**Films that contain iron: surface energy and mean nearest-neighbour distance**

Listed below are 12 films that contain iron with their surface energy and mean nearest-neighbour distance, as computed with PET-OMat-S in UPET.

| crystal | crystal structure | film | surface energy (J/m²) | mean nearest-neighbour distance (Å) |
|---|---|---|---|---|
| MnFeCo(100) | I4mm | 5.6 Å | 2.47 | 2.41 |
| FeNiB2(010) | Amm2 | 8.7 Å | 2.84 | 1.93 |
| Mn2Fe2Co(100) | C2/m | 5.7 Å | 2.78 | 2.40 |
| FeMo2(11-20) | CdI2 type | 10.9 Å | 2.54 | 2.60 |
| FeS2(001) | Pa-3 | 8.0 Å | 1.00 | 2.17 |
| Fe2Ni(10-10) | P-3m1 | 3.5 Å | 2.29 | 2.30 |
| FeSnAs(100) | Pmn2_1 | 6.0 Å | 0.93 | 2.37 |
| MnFe2CoNi2(001) | P2/m | 12.2 Å | 1.90 | 2.44 |
| FeNi2(110) | I4/mmm | 8.7 Å | 2.44 | 2.47 |
| MnFe5(100) | P2/m | 7.2 Å | 2.77 | 2.34 |
| FeNiPtMo(110) | P4mm | 3.8 Å | 2.22 | 2.46 |
| FeNiPt2(110) | Pmmm | 8.6 Å | 1.72 | 2.60 |

The mean nearest-neighbour distance does not vary in any consistent way with the surface energy among these crystals.